### Mean nearest-neighbour distance, maximum zone-centre phonon frequency without LO shift and minimum optical phonon frequency of crystals of space group P4/mmm

Below are the mean nearest-neighbour distance, maximum zone-centre phonon frequency without LO shift and minimum optical phonon frequency of 12 crystals of space group P4/mmm. They were calculated with MACE-MPA-0. The program was MACE.

| crystal | mean nearest-neighbour distance (Å) | max. phonon at Γ, no LO shift (cm⁻¹) | min. optical phonon at Γ (cm⁻¹) |
|---|---|---|---|
| Y2TiMnO6 | 2.08 | 694 | −154.2 |
| GdYN2 | 2.48 | 419 | 129.2 |
| Ti4Ag3Ir | 2.75 | 218 | −69.9 |
| CuW | 2.65 | 205 | 134.8 |
| Co4NiRu5 | 2.54 | 212 | 88.4 |
| Gd2Al4Ga4Co | 2.75 | 254 | 68.2 |
| Cu6PbSb | 2.75 | 159 | 38.7 |
| Y2TiNiO6 | 2.05 | 738 | −149.6 |
| KYHf2O6 | 2.20 | 813 | −154.2 |
| SrSc2TiO6 | 2.14 | 789 | −327.9 |
| RbLaPb2O6 | 2.31 | 548 | −71.5 |
| Fe4Co3Rh | 2.50 | 269 | 142.8 |

As a rule, a higher maximum zone-centre phonon frequency without LO shift goes with a smaller mean nearest-neighbour distance in this table. Compare Ti4Ag3Ir with CuW. The maximum zone-centre phonon frequency without LO shift is higher for Ti4Ag3Ir (218 cm⁻¹ against 205 cm⁻¹). The mean nearest-neighbour distance is larger for Ti4Ag3Ir (2.75 Å against 2.65 Å). This runs against the tendency. Likewise, Gd2Al4Ga4Co has a higher maximum zone-centre phonon frequency without LO shift than Co4NiRu5, with 254 cm⁻¹ against 212 cm⁻¹. Despite this, the mean nearest-neighbour distance of Gd2Al4Ga4Co is larger than that of Co4NiRu5, with 2.75 Å against 2.54 Å.

By convention, the table reports an imaginary phonon frequency as a negative value. When such a value appears, the structure is not stable in this form.